# Results for crystals of space group P-3m1: maximum zone-centre phonon frequency without LO shift and mean nearest-neighbour distance

For 12 crystals of space group P-3m1, the maximum zone-centre phonon frequency without LO shift and mean nearest-neighbour distance were calculated with r2SCAN in the unnamed plane-wave code. The results follow. The mean atomic mass follows directly from each formula and is not a calculated quantity.

```
crystal     mean atomic mass (u)  max. phonon at Γ, no LO shift (cm⁻¹)  mean nearest-neighbour distance (Å)
K2PtC2                      59.5                               1830.67                               2.1034
Cs2PtC2                     97.0                               1829.17                               2.2332
Rb2PtC2                     78.0                               1826.05                               2.1637
Al3Rh2                      57.4                                347.41                               2.4997
Al5Cu                       33.1                                342.72                               2.6934
Zr2HfS6                     61.5                                287.72                               2.6925
Ge3Sn                       84.1                                279.00                               2.5020
Ge2Sn                       88.0                                261.33                               2.5424
CuPd3Sn4                   107.2                                205.10                               2.7044
CuAg3Sn4                   107.7                                198.01                               2.7349
GaIn2SbAs2                  95.2                                150.39                               2.8057
AgSn                       113.3                                143.34                               2.9516
```

K2PtC2 shows the highest maximum zone-centre phonon frequency without LO shift of the set, 1830.67 cm⁻¹, and AgSn the lowest, 143.34 cm⁻¹. A higher maximum zone-centre phonon frequency without LO shift generally goes with a smaller mean nearest-neighbour distance. Al5Cu and Ge3Sn depart from this. Al5Cu has the higher maximum zone-centre phonon frequency without LO shift (342.72 cm⁻¹ against 279.00 cm⁻¹), yet its mean nearest-neighbour distance is larger (2.6934 Å against 2.5020 Å). The series K2PtC2 1830.67 cm⁻¹, Rb2PtC2 1826.05 cm⁻¹, Cs2PtC2 1829.17 cm⁻¹ shows no steady trend in maximum zone-centre phonon frequency without LO shift down the group. Averaged over the 3 crystals that contain carbon, the maximum zone-centre phonon frequency without LO shift is 1828.63 cm⁻¹. The remaining crystals average 246.11 cm⁻¹.